In this section we look at 9 crystals of space group Imm2, whose minimum direct gaps were calculated with PBE in SIESTA 5.4.2 and are given in the table below. All crystal structures had first been relaxed with PBEsol, and the calculations were then carried out on those structures. The column for the mean atomic mass requires no calculation, as it is given by the formula of each crystal.

```
crystal,mean atomic mass (u),minimum direct gap (eV)
Hf2SeS3,88.69,0.2
Sc2AlGaN4,30.33,0.7
YScBN3,31.12,0.8
YScAlN3,33.81,1.1
YScInN3,48.45,1.5
YScGaN3,40.93,1.6
Mg2Zn3O5,32.47,1.6
AlGa2P3,43.23,2.0
NaLaZr2O6,44.03,3.8
```

The mean atomic mass does not appear to follow the minimum direct gap in any clear way across this table.